### Sheets that contain scandium and their computed energy above the bulk, work function and density of states near the Fermi level

This table covers 9 sheets that contain scandium. The columns give energy above the bulk, work function and density of states near the Fermi level, calculated with PBE+D3(BJ) using VASP.

| crystal | form | energy above the bulk (J/m²) | work function (eV) | DOS within 0.2 eV of the Fermi level (states/eV per atom) |
|---|---|---|---|---|
| ScPd5I2 | 2 layers | 0.6 | 4.47 | 0.49 |
| ScNbSe4 | single layer | 0.5 | 5.61 | 0.15 |
| ScNbS4 | single layer | 0.5 | 6.07 | 0.10 |
| Sc2Bi2As3I3 | 2 layers | 0.5 | 4.99 | 0.16 |
| ScNb2InSe4S4 | single layer | 0.4 | 5.52 | 0.18 |
| ScNbSe2S2 | 2 layers | 0.4 | 5.76 | 0.18 |
| Sc5Cl8 | 2 layers | 0.3 | 3.55 | 0.43 |
| Sc4CCl4O | single layer | 0.3 | 4.35 | 0.31 |
| YScCl2 | single layer | 0.3 | 4.53 | 1.07 |

- Crystals with a larger work function mostly have a lower density of states near the Fermi level.
- The tendency does not hold for YScCl2 and Sc5Cl8. YScCl2 has a larger work function (4.53 eV vs. 3.55 eV). Its density of states near the Fermi level is nonetheless higher (1.07 states/eV per atom vs. 0.43 states/eV per atom).
- For the 4 crystals that contain niobium, the mean work function is 5.74 eV. For the rest it is 4.38 eV.